The following table summarizes calculated Fermi velocity and density of states near the Fermi level for 11 crystals that contain nickel. The calculations employed LAK as implemented in VASP 6.6.1. The crystal structures entering these calculations had been optimized with PBEsol. Unlike the other columns, the mean atomic mass is determined by the formula alone and not by the calculations.

| crystal | structure | mean Fermi velocity (×10⁵ m/s) | mean atomic mass (u) | DOS within 0.2 eV of the Fermi level (states/eV per atom) |
|---|---|---|---|---|
| Ni2Pt | I4/mmm | 3.9 | 104.2 | 0.965 |
| FeNiPdPt | R3m | 3.9 | 104.0 | 0.831 |
| AlNi3 | P-6m2 | 3.3 | 50.8 | 0.830 |
| Co2NiPt | Pmmm | 3.8 | 92.9 | 0.664 |
| AlCoNiCu | I-4m2 | 4.9 | 52.0 | 0.625 |
| Fe2NiPt | Pmmm | 4.9 | 91.4 | 0.546 |
| NiCu2Pt | R3m | 5.1 | 95.2 | 0.517 |
| FeCo2Ni | P3m1 | 4.3 | 58.1 | 0.483 |
| InNiCuAg | Pmmm | 6.7 | 86.2 | 0.409 |
| FeNiPdRh | Pmmm | 5.6 | 81.0 | 0.396 |
| AlNi | R-3m | 6.5 | 42.8 | 0.380 |

The density of states near the Fermi level generally runs counter to the Fermi velocity, being lower in crystals whose Fermi velocity is higher. A counterexample is given by Ni2Pt and AlNi3. With a Fermi velocity of 3.9 ×10⁵ m/s, Ni2Pt exceeds AlNi3 (3.3 ×10⁵ m/s) in this respect, but its density of states near the Fermi level, 0.965 states/eV per atom, is higher than the 0.830 states/eV per atom found for AlNi3.